### Results for point defects in crystals that contain iridium: distance to the site's neighbours and density of states near the Fermi level

The table lists distance to the site's neighbours and density of states near the Fermi level for 7 point defects in crystals that contain iridium, calculated with r2SCAN in the unnamed plane-wave code.

| crystal | crystal structure | defect | mean distance to neighbours (Å) | DOS within 0.4 eV of the Fermi level (states/eV per atom) |
|---|---|---|---|---|
| Cr3Ir | Pm-3n | 25% Co | 2.4802 | 1.25 |
| IrRu | Cm | Au-doped, cell of 30 atoms | 2.7564 | 0.94 |
| Ir | fcc | 6.25% Ag | 2.7698 | 0.91 |
| AlInIr6 | P4/mmm | Au-doped, cell of 32 atoms | 2.8289 | 0.91 |
| IrO2 | P4_2/mnm | Sr-doped, cell of 24 atoms | 2.2747 | 0.55 |
| Ir3Si | I4/mcm | 12.5% Ge | 2.5567 | 0.54 |
| NbIr3 | Cu3Au type | 16.7% Co | 2.7313 | 0.47 |

Among these crystals, Au-doped AlInIr6 has the largest distance to the site's neighbours, 2.8289 Å, and Sr-doped IrO2 has the smallest, 2.2747 Å. Within this set, there is no evident tendency linking density of states near the Fermi level with distance to the site's neighbours.